**Calculated minimum direct gaps: crystals that contain zinc**

The minimum direct gaps in the following table are calculated values. They were obtained with LDA in GPAW 26.7.0 for 8 crystals that contain zinc. The structures used here come from an earlier relaxation with r2SCAN+D3(BJ), not with the method of the present calculations. Keep in mind that the mean atomic mass is given by the formula. It is not an output of the calculations.

```
crystal    structure  mean atomic mass (u)  minimum direct gap (eV)
ZnSn3O4         Pmm2                 60.69                    1.708
ZnCdSn2O4       Imm2                 59.90                    0.985
ZnH6C2        P2_1/c                 10.61                    4.343
ZnPS3           C2/m                 38.51                    2.277
MgZnCl4        P-4m2                 38.58                    3.860
ZnHgSe2        P-3m1                105.98                    0.222
ZnCdH4O4        P2/m                 24.58                    1.925
ZnSn5O6           Pm                 62.91                    1.637
```

Crystals with a higher mean atomic mass tend to have a smaller minimum direct gap. One exception is MgZnCl4, whose mean atomic mass of 38.58 u is higher than the 24.58 u of ZnCdH4O4, whilst its minimum direct gap, 3.860 eV, is larger than 1.925 eV. The minimum direct gap ranges from 0.222 eV for ZnHgSe2 to 4.343 eV for ZnH6C2.